Tabulated bulk modulus and maximum zone-centre phonon frequency without LO shift of crystals that contain silicon

For 10 crystals that contain silicon, the bulk modulus and maximum zone-centre phonon frequency without LO shift were calculated with PBE in CP2K 2026.2. The results are given in the following table.

\begin{tabular}{lrr}
\hline
crystal & bulk modulus (GPa) & max. phonon at Γ, no LO shift (cm⁻¹) \\
\hline
SiSn (P-3m1) & 48.00 & 366 \\
SiGe9 (Imm2) & 61.84 & 369 \\
ZnSiO3 (Pnma) & 238.59 & 783 \\
SiO2 (rutile) & 267.37 & 903 \\
Si2Ge (I-4m2) & 78.86 & 471 \\
Si5GeSn2 (Pmm2) & 66.36 & 464 \\
SiGePb2 (R3m) & 37.98 & 275 \\
SiGe4Sn (P3m1) & 56.83 & 364 \\
Pd2SiGe (P4/mmm) & 133.22 & 182 \\
SiGeO4 (Cmmm) & 227.26 & 837 \\
\hline
\end{tabular}

At 267.37 GPa, the bulk modulus of SiO2 is the highest in this set. That of SiGePb2, at 37.98 GPa, is the lowest. In general, crystals with a higher maximum zone-centre phonon frequency without LO shift also have a higher bulk modulus, although the relation is not strict. The tendency is not followed by SiSn and Pd2SiGe. Here SiSn has the higher maximum zone-centre phonon frequency without LO shift, 366 cm⁻¹ compared with 182 cm⁻¹, while its bulk modulus of 48.00 GPa is lower than the value of 133.22 GPa for Pd2SiGe.